This entry collects calculated values of the volume per atom and minimum optical phonon frequency for 12 crystals that contain vanadium. All calculations were carried out in SevenNet at the SevenNet-l3i5 level.

```
crystal           volume per atom (Å³)  min. optical phonon at Γ (cm⁻¹)
HfVF6 (Fm-3m)                    17.48                             15.6
V2GaAg4Si (R-3m)                 16.42                             31.4
V2Pd3PtGe2 (Pm)                  15.01                             52.8
TiNbVSi6 (P2)                    13.97                            108.1
NbVO5 (Pmn2_1)                   13.81                             19.6
V2CoNiSi8 (R3m)                  13.78                            101.4
VWSi3Ge (P4mm)                   13.57                            135.6
TaV3O8 (Cmmm)                    10.93                             53.3
VSi2C3 (P3m1)                    10.80                             40.3
VAlCu4O8 (P2/m)                  10.45                           -175.2
HfV2MoN4 (P2/m)                   9.97                           -161.0
Li4YVO6 (C2)                      9.87                             65.9
```

Comparing the minimum optical phonon frequency with the volume per atom across the table reveals no evident trend. For the subset of 4 crystals that contain oxygen, the average volume per atom amounts to 11.27 Å³, whereas the other crystals give an average of 13.88 Å³. In the table below, a negative frequency denotes an imaginary mode. Its presence indicates that the structure is not stable in this form. It should be kept in mind that calculations of this type say nothing about whether all of these crystals can be made. Some exist only on paper.